For 7 crystals that contain oxygen, the band gaps given here were obtained from r2SCAN calculations carried out with VASP 6.6.1. The geometries were taken from an earlier relaxation with PBE. The mean atomic mass is fixed by the formula of each crystal and is therefore not a calculated quantity.

\begin{tabular}{lrrr}
\hline
crystal & structure & mean atomic mass (u) & band gap (eV) \\
\hline
ScTaO4 & Cmc2\_1 & 48.3 & 3.874 \\
LuYO3 & I4/mcm & 62.4 & 3.096 \\
ZrTiPb2O6 & Imm2 & 64.9 & 2.837 \\
Na2CdSnO4 & P-6m2 & 42.6 & 0.827 \\
Ru3O8 & Cmmm & 39.2 & 0.000 \\
FeNiO2 & Fd-3m & 36.6 & 0.000 \\
VMnO4 & Cmmm & 28.3 & 0.000 \\
\hline
\end{tabular}

There is a general tendency for the band gap to be larger in crystals whose mean atomic mass is higher. This is not without exceptions. ZrTiPb2O6, whose mean atomic mass of 64.9 u is higher than that of ScTaO4 (48.3 u), has a band gap of 2.837 eV, which is smaller than the 3.874 eV of ScTaO4.